All values in the table were calculated with PBE+U in VASP 6.6.1 and give the formation energy, volume per atom and net spin moment per atom of 6 crystals of space group P6/mmm that contain palladium.

| crystal | formation energy (eV/atom) | volume per atom (Å³) | net moment per atom (μB) |
|---|---|---|---|
| EuAl3Pd2 | −0.73 | 18.9 | 1.2 |
| GdGa2Pd3 | −0.73 | 18.4 | 1.2 |
| Eu3Pd13B2 | −0.48 | 17.6 | 1.1 |
| Gd2Pd7Si3 | −0.73 | 17.6 | 1.2 |
| EuZn2AlPd2 | −0.61 | 18.8 | 0.4 |
| Eu2PdSi3 | −0.68 | 22.5 | 0.0 |

Where the formation energy is higher, the net spin moment per atom is mostly smaller. One exception is Eu3Pd13B2, whose formation energy (−0.48 eV/atom) is higher than that of Eu2PdSi3 (−0.68 eV/atom) while its net spin moment per atom (1.1 μB) is larger than that of Eu2PdSi3 (0.0 μB).